## Results for crystals that contain zinc: band gap, effective electron mass and birefringence

The band gap, effective electron mass and birefringence in the following table are calculated values. They were obtained with PBE in the unnamed plane-wave code for 6 crystals that contain zinc.

\begin{tabular}{lrrrr}
\hline
crystal & structure & band gap (eV) & electron mass (mₑ) & birefringence, extraordinary less ordinary index \\
\hline
ZnS & P3m1 & 2.03 & 0.17 & 0.01 \\
ZnS & P6\_3mc & 2.03 & 0.17 & 0.01 \\
Li4Zn4As3P & P-43m & 0.76 & 0.07 & 0.00 \\
Mg3ZnSe4 & P-43m & 2.08 & 0.17 & 0.00 \\
RbZnF3 & cubic perovskite & 3.70 & 0.42 & 0.00 \\
MgZn4S5 & R3m & 2.15 & 0.18 & -0.02 \\
\hline
\end{tabular}

The effective electron mass ranges from 0.07 mₑ for Li4Zn4As3P to 0.42 mₑ for RbZnF3. As a tendency, a crystal with a larger band gap also has a larger effective electron mass.